This table contains 14 films that contain titanium with their density of states near the Fermi level, mean nearest-neighbour distance and surface energy, calculated with PBE in the unnamed code.

| crystal | crystal structure | film | DOS within 0.2 eV of the Fermi level (states/eV per atom) | mean nearest-neighbour distance (Å) | surface energy (J/m²) |
|---|---|---|---|---|---|
| Ti4O5(100) | I4/m | 9.9 Å | 0.37 | 1.9987 | 1.20 |
| Ti3CN2(10-10) | P-3m1 | 10.5 Å | 0.40 | 2.0197 | 2.95 |
| ZrTi3VN5(110) | I4mm | 6.5 Å | 0.44 | 2.0491 | 1.10 |
| TiTa2NbC4(11-20) | R3m | 6.3 Å | 0.45 | 2.1064 | 3.31 |
| ZrTiN2(11-20) | R-3m | 4.7 Å | 0.55 | 2.1200 | 2.63 |
| Ti2NiIrGe2(100) | Pmn2_1 | 5.8 Å | 0.72 | 2.4720 | 1.97 |
| TiVSi4(010) | Amm2 | 5.2 Å | 0.78 | 2.4758 | 1.89 |
| TiNbSiGe(010) | Cm | 5.4 Å | 0.58 | 2.4979 | 1.37 |
| TiReSi(10-10) | P-62m | 19.7 Å | 0.49 | 2.5056 | 2.75 |
| TiMo2Si6(001) | C222 | 19.5 Å | 0.44 | 2.5190 | 2.07 |
| TiNbAl2Ru4(10-10) | R-3m | 6.3 Å | 0.71 | 2.5215 | 2.69 |
| TiMnSbAs(11-20) | P3m1 | 7.5 Å | 0.71 | 2.5445 | 1.01 |
| Ti3Pd5(110) | P4/mmm | 9.3 Å | 0.86 | 2.6134 | 1.49 |
| TiRe2Mo(110) | Heusler | 8.8 Å | 0.86 | 2.6310 | 3.01 |

Density of states near the Fermi level and mean nearest-neighbour distance tend to rise together across the table. The tendency does not hold for Ti2NiIrGe2(100) compared with TiMo2Si6(001). Although Ti2NiIrGe2(100) has the higher density of states near the Fermi level (0.72 states/eV per atom, against 0.44 states/eV per atom for TiMo2Si6(001)), its mean nearest-neighbour distance of 2.4720 Å is smaller than the 2.5190 Å of TiMo2Si6(001). The 3 crystals that contain nitrogen have a mean density of states near the Fermi level of 0.46 states/eV per atom. For the others, the mean is 0.63 states/eV per atom.